### Calculated maximum gap near the Fermi level and outward shift of the neighbours for point defects in crystals that contain gallium

Below, the table shows the maximum gap near the Fermi level and outward shift of the neighbours of 17 point defects in crystals that contain gallium, as we calculate them with LDA in CP2K.

```
crystal	crystal structure	defect	max. gap near the Fermi level (eV)	mean outward shift of neighbours (Å)
GaInS2	P-6m2	In-on-Ga antisite, cell of 32 atoms	0.944	0.136
GaIn3Se3S	P3m1	In-on-Ga antisite, cell of 32 atoms	0.368	0.128
AlGa2InO6	Cm	O vacancy (next to 2 Al and 1 Ga), cell of 29 atoms	1.219	0.072
Ga3AlAs4	P3m1	Ga-on-Al antisite, cell of 32 atoms	0.579	0.003
AlGaSbP	R3m	Ga-on-Al antisite, cell of 28 atoms	0.274	0.001
Al2GaInSb4	I-42m	Ga-on-Al antisite, cell of 32 atoms	0.580	-0.008
Ga4TeSeS2	R3m	S-on-Se antisite, cell of 32 atoms	0.260	-0.038
Ga2In2AsP3	R3m	P-on-As antisite, cell of 32 atoms	0.238	-0.056
MgAlGaO4	R3m	Al-on-Ga antisite, cell of 28 atoms	3.078	-0.056
Ga3InSe4	P3m1	Se vacancy (site 2 of 4), cell of 31 atoms	0.336	-0.121
GaIn5P6	P-4m2	Ga-on-In antisite (site 3 of 3), cell of 24 atoms	0.563	-0.141
Ga2SeS	P6_3mc	Se vacancy, −1.5% biaxial strain in the (0001) plane, cell of 31 atoms	0.390	-0.198
Al2GaAs3	P3m1	Al vacancy (site 2 of 2), cell of 23 atoms	0.814	-0.202
Al2Ga3Sb4As	Imm2	Sb vacancy (site 1 of 4), cell of 49 atoms	0.458	-0.240
Ga3InSe3S	P3m1	Se vacancy (site 1 of 3), cell of 31 atoms	0.411	-0.271
Ga2Cd3O6	R3m	O vacancy (site 2 of 6), cell of 32 atoms	0.511	-0.298
GaInSe2	P-6m2	In vacancy, cell of 31 atoms	0.267	-0.783
```

At 0.136 Å, the outward shift of the neighbours of the In-on-Ga antisite in GaInS2 is the largest outward shift of the neighbours in the table. The smallest outward shift of the neighbours belongs to the In vacancy in GaInSe2, with -0.783 Å. For this set of crystals, knowing the maximum gap near the Fermi level tells us little about the outward shift of the neighbours.